Films that contain aluminium compared by surface energy, ionisation energy, electron affinity and band gap

The table below lists the surface energy, ionisation energy, electron affinity and band gap of 13 films that contain aluminium. I calculate all values with PBE in VASP.

| crystal | crystal structure | film | surface energy (J/m²) | ionisation energy (eV) | electron affinity (eV) | band gap (eV) |
|---|---|---|---|---|---|---|
| Al5InN6(10-10) | P31m | 14.4 Å | 2.1 | 6.01 | 3.6 | 2.44 |
| AlN(11-20) | P6_3/mmc | 8.3 Å | 2.0 | 4.76 | 2.8 | 1.98 |
| GaAlN2(100) | Pmn2_1 | 7.9 Å | 1.9 | 5.71 | 3.6 | 2.10 |
| Al2O3(11-20) | R-3c | 4.8 Å | 1.8 | 6.68 | 3.8 | 2.92 |
| NaAlO2(010) | Pna2_1 | 7.1 Å | 1.4 | 5.68 | 2.7 | 3.00 |
| YAl3N4(010) | Cm | 8.2 Å | 1.2 | 4.31 | 2.4 | 1.89 |
| TaAlO4(010) | Pbcn | 11.4 Å | 1.1 | 6.97 | 3.6 | 3.35 |
| AlBiO3(11-20) | R3c | 8.1 Å | 1.0 | 5.27 | 2.4 | 2.87 |
| Al5GaAs4P2(010) | Cm | 6.0 Å | 0.8 | 5.32 | 5.0 | 0.37 |
| Al3AsP2(11-20) | P3m1 | 3.9 Å | 0.6 | 5.90 | 3.7 | 2.16 |
| Al5GaSb6(010) | Cm | 19.8 Å | 0.6 | 4.74 | 4.0 | 0.70 |
| Al2Ga3Sb5(11-20) | R3m | 8.8 Å | 0.5 | 4.66 | 4.0 | 0.71 |
| Al2S3(10-11) | R-3c | 7.5 Å | 0.1 | 6.84 | 4.2 | 2.69 |

I see a tendency for the band gap to be larger in crystals whose ionisation energy is higher. Against this tendency, Al5InN6(10-10) has a higher ionisation energy than NaAlO2(010) (6.01 eV against 5.68 eV) and yet a smaller band gap (2.44 eV against 3.00 eV). AlN(11-20) and Al5GaSb6(010) have nearly the same ionisation energy, 4.76 eV and 4.74 eV, but their band gap differs clearly: 1.98 eV against 0.70 eV. TaAlO4(010) has the largest band gap in the table, 3.35 eV, and Al5GaAs4P2(010) the smallest, 0.37 eV. The mean band gap is 0.97 eV among the crystals that contain gallium (there are 4) and 2.59 eV among the others.